## Table of mean nearest-neighbour distance, effective hole mass, formation energy and density for crystals of four elements

Below are 8 crystals of four elements. For each, the mean nearest-neighbour distance, effective hole mass, formation energy and density were calculated. The calculations used PBEsol in Quantum ESPRESSO 7.5.

```
crystal              mean nearest-neighbour distance (Å)  hole mass (mₑ)  formation energy (eV/atom)  density (g/cm³)
ScAlGa2N4 (Pm)                                      1.93           1.374                       -1.06            4.696
Y2ScAlO6 (R3)                                       2.02           1.727                       -3.42            4.801
Y2Sc2AlN5 (Cm)                                      2.15           0.556                       -1.69            5.010
Ba2LaTaO6 (R-3)                                     2.17           1.474                       -3.17            7.232
MgZnSiS4 (Imma)                                     2.34           1.037                       -0.78            3.153
Al3GaSb2As2 (P-4m2)                                 2.54           0.153                       -0.25            4.391
BaSrLi2P2 (Imm2)                                    2.76           0.255                       -0.97            3.590
Ca6AsP2I3 (C2/m)                                    2.95           0.614                       -1.52            3.624
```

Al3GaSb2As2 has the highest formation energy in the table, at -0.25 eV/atom. Y2ScAlO6 has the lowest, at -3.42 eV/atom. Where the density is higher, the formation energy is mostly lower. Al3GaSb2As2 and BaSrLi2P2 break the tendency. With 4.391 g/cm³, the density of Al3GaSb2As2 is higher than the 3.590 g/cm³ of BaSrLi2P2. Its formation energy, -0.25 eV/atom, is higher than the -0.97 eV/atom of BaSrLi2P2.